We consider 20 crystals of four elements. Their formation energy, density of states near the Fermi level and mean nearest-neighbour distance were calculated at the PBEsol level with VASP 6.6.1 and are listed in the table.

\begin{tabular}{lrrr}
\hline
crystal & formation energy (eV/atom) & DOS within 0.2 eV of the Fermi level (states/eV per atom) & mean nearest-neighbour distance (Å) \\
\hline
Cd2Sn2TeS3 (Pmmm) & -0.400 & 0.2 & 2.8029 \\
MgInB2C2 (Pmm2) & 0.316 & 0.2 & 1.9085 \\
KYHf2Te6 (Amm2) & -0.724 & 0.2 & 2.9078 \\
Ba2VSbO6 (P4/mmm) & -2.415 & 0.3 & 2.1701 \\
NbCr2AlSe6 (R3) & -0.608 & 0.3 & 2.4944 \\
Al4CoCuPt2 (Cmmm) & -0.692 & 0.4 & 2.5225 \\
Nb2VCN2 (P-6m2) & -0.948 & 0.4 & 2.1505 \\
HfNiPt2Si4 (Pm) & -0.577 & 0.4 & 2.4034 \\
TiTaV2Ge2 (P4mm) & -0.535 & 0.5 & 2.5595 \\
BaY2PtO5 (Immm) & -2.475 & 0.5 & 2.2075 \\
BaCu2AsP (I4mm) & -0.540 & 0.5 & 2.5556 \\
ZrNbCo4Si4 (C2/m) & -0.764 & 0.5 & 2.3224 \\
ScNi2Se3F (P-6m2) & -1.152 & 0.6 & 2.3589 \\
Na3Zr3In2C2 (P-4m2) & 0.120 & 0.6 & 2.4563 \\
CoNiRu2Ge4 (R-3m) & -0.104 & 0.8 & 2.5444 \\
GaInNiTe4 (I-4) & -0.166 & 0.8 & 2.5346 \\
ScGaCuC2 (P-4m2) & 0.601 & 0.8 & 2.1936 \\
Fe4Co2NiPd (P4mm) & 0.011 & 1.0 & 2.4564 \\
TiCrSiC (R3m) & -0.463 & 1.0 & 2.1328 \\
Fe2Ni4PtIr (Pmm2) & -0.068 & 1.0 & 2.4917 \\
\hline
\end{tabular}

- The mean nearest-neighbour distance ranges from 1.9085 Å for MgInB2C2 to 2.9078 Å for KYHf2Te6.
- The data give no clear sign that the density of states near the Fermi level depends on the mean nearest-neighbour distance.
- Although the mean nearest-neighbour distance of Nb2VCN2 (2.1505 Å) is close to that of TiCrSiC (2.1328 Å), their densities of states near the Fermi level differ clearly, at 0.4 states/eV per atom and 1.0 states/eV per atom.